Computed density, band gap and mean nearest-neighbour distance across crystals of space group Fm-3m

Table of density, band gap and mean nearest-neighbour distance, calculated with r2SCAN in GPAW, covering 10 crystals of space group Fm-3m.

| crystal | density (g/cm³) | band gap (eV) | mean nearest-neighbour distance (Å) |
|---|---|---|---|
| AgPb3 | 10.941 | 0.00 | 3.30 |
| Cs3SbBr6 | 3.550 | 3.17 | 3.17 |
| Cs3YBr6 | 3.439 | 4.78 | 3.16 |
| Rb3SbBr6 | 3.314 | 3.16 | 3.12 |
| K3SbBr6 | 2.978 | 3.17 | 3.08 |
| In3W | 10.502 | 0.00 | 3.00 |
| K3ScCl6 | 2.011 | 4.57 | 2.78 |
| ZrSn2PbO6 | 7.220 | 2.16 | 2.24 |
| CaMoPb2O6 | 7.573 | 2.08 | 2.14 |
| K2NiF6 | 3.253 | 2.48 | 2.02 |

There is a general tendency here for a larger band gap to go with a lower density. The trend fails for Cs3SbBr6 and K2NiF6. Although the band gap of Cs3SbBr6 is larger (3.17 eV, against 2.48 eV), its density is higher, at 3.550 g/cm³ against 3.253 g/cm³. A further case: band gap is 4.78 eV for Cs3YBr6 and 3.17 eV for K3SbBr6, so Cs3YBr6 has the larger band gap. Even so, the density of Cs3YBr6 (3.439 g/cm³) is higher than that of K3SbBr6 (2.978 g/cm³). Taking only the 3 crystals that contain lead gives a mean density of 8.578 g/cm³. All other entries give 4.150 g/cm³.